Calculated Fermi velocity and density of states near the Fermi level for crystals of three elements

This table covers 18 crystals of three elements. Their Fermi velocity and density of states near the Fermi level come from LDA calculations run in ABINIT. All calculations use structures previously relaxed with r2SCAN. Unlike the other columns, the mean atomic mass follows directly from the formula.

| crystal | structure | mean atomic mass (u) | mean Fermi velocity (×10⁵ m/s) | DOS within 0.2 eV of the Fermi level (states/eV per atom) |
|---|---|---|---|---|
| Al2AsN | P-4m2 | 35.72 | 4.41 | 0.189 |
| TaSn2B | P3m1 | 107.29 | 3.04 | 0.223 |
| MgSiAs2 | P3m1 | 50.56 | 2.81 | 0.228 |
| ScInTe2 | R-3m | 103.74 | 2.58 | 0.240 |
| SiSnC2 | Pmm2 | 42.70 | 5.98 | 0.317 |
| TaSiC2 | Pmm2 | 58.26 | 3.82 | 0.354 |
| MgSiSb2 | P3m1 | 73.98 | 3.32 | 0.415 |
| TiNbN2 | R-3m | 42.20 | 7.12 | 0.431 |
| NbMoN2 | P-6m2 | 54.22 | 4.85 | 0.453 |
| VMoN2 | P-6m2 | 43.73 | 4.24 | 0.471 |
| ZnCuTe2 | P3m1 | 96.03 | 4.63 | 0.503 |
| ZrVN2 | R-3m | 42.55 | 4.28 | 0.504 |
| TaSiC2 | P-4m2 | 58.26 | 4.03 | 0.529 |
| WMoN2 | P-6m2 | 76.95 | 6.18 | 0.535 |
| TiNbN2 | Pmm2 | 42.20 | 2.80 | 0.617 |
| TaNbSi2 | R-3m | 82.51 | 4.90 | 0.653 |
| ZnCuO2 | P3m1 | 40.23 | 2.10 | 0.703 |
| NbWSi2 | R-3m | 83.23 | 4.68 | 0.760 |

Sorting by the density of states near the Fermi level leaves the Fermi velocity without a clear pattern. The highest density of states near the Fermi level in the table belongs to NbWSi2, at 0.760 states/eV per atom, and the lowest to Al2AsN, at 0.189 states/eV per atom.

For TaSiC2 (P-4m2), the density of states near the Fermi level is 0.529 states/eV per atom and the Fermi velocity 4.03 ×10⁵ m/s. For WMoN2, these are 0.535 states/eV per atom and 6.18 ×10⁵ m/s, close in the first but not in the second. Split by whether they contain niobium, the crystals differ in mean density of states near the Fermi level: 0.583 states/eV per atom for those 5, 0.401 states/eV per atom for the others.